# A table of band gap, refractive index, effective electron mass and volume per atom for crystals of four elements

Using the unnamed code at the r2SCAN level, the band gap, refractive index, effective electron mass and volume per atom were worked out for 6 crystals of four elements, as the table shows.

```
crystal             band gap (eV)  long-wavelength refractive index  electron mass (mₑ)  volume per atom (Å³)
GaIn3Te2S4 (Cm)              2.05                              2.34               0.252                  30.7
Mg2AlAgSe4 (I-42m)           2.38                              2.25               0.193                  25.5
TaCu3SeS3 (R3m)              1.99                              2.45               1.176                  21.2
SiGe3N4O2 (P1)               3.91                              1.91               0.372                  13.3
LaYAl2O6 (R32)               5.07                              2.04               1.185                  10.5
HfTiGe2O8 (Immm)             2.02                              2.20               0.559                  10.4
```

Crystals with a larger effective electron mass mostly had a smaller volume per atom. Not every pair followed this tendency. GaIn3Te2S4 had the larger effective electron mass (0.252 mₑ against 0.193 mₑ for Mg2AlAgSe4), yet its volume per atom was larger: 30.7 Å³ against 25.5 Å³. Among the 3 crystals that contain oxygen, the volume per atom averaged 11.4 Å³, against 25.8 Å³ among the rest. The effective electron mass hardly separated TaCu3SeS3 from LaYAl2O6 (1.176 mₑ against 1.185 mₑ). The volume per atom did, at 21.2 Å³ against 10.5 Å³. The volume per atom ranged from 10.4 Å³ for HfTiGe2O8 to 30.7 Å³ for GaIn3Te2S4.